Mean nearest-neighbour distance, formation energy and band gap in crystals of space group R3m

The table lists the mean nearest-neighbour distance, formation energy and band gap of 7 crystals of space group R3m, calculated with SCAN in VASP. Unlike the other values, the mean atomic mass comes directly from the formula.

| crystal | mean atomic mass (u) | mean nearest-neighbour distance (Å) | formation energy (eV/atom) | band gap (eV) |
|---|---|---|---|---|
| GeSnSeS | 76 | 2.6797 | -0.2816 | 0.41 |
| AlGa2In2P5 | 55 | 2.3939 | -0.4312 | 1.25 |
| Zn2TeSe | 84 | 2.4979 | -0.5984 | 0.96 |
| Ti4NiPt3Ge4 | 94 | 2.4950 | -1.0845 | 1.00 |
| Hf4NiPt3Ge4 | 137 | 2.5697 | -1.1662 | 1.01 |
| Zr4NiPt3Ge4 | 108 | 2.5940 | -1.2089 | 1.08 |
| K2ZrAlBO6 | 28 | 1.8083 | -2.8702 | 4.24 |

K2ZrAlBO6 has the largest band gap in the table (4.24 eV), and GeSnSeS has the smallest band gap (0.41 eV). In general, the mean nearest-neighbour distance decreases as the band gap increases, though not in every case. Compare Zr4NiPt3Ge4 and Zn2TeSe. With 1.08 eV, the band gap of Zr4NiPt3Ge4 is larger than the 0.96 eV of Zn2TeSe, yet its mean nearest-neighbour distance, 2.5940 Å, is larger than 2.4979 Å. No steady trend in band gap appears down the group: Ti4NiPt3Ge4 1.00 eV, Zr4NiPt3Ge4 1.08 eV, Hf4NiPt3Ge4 1.01 eV.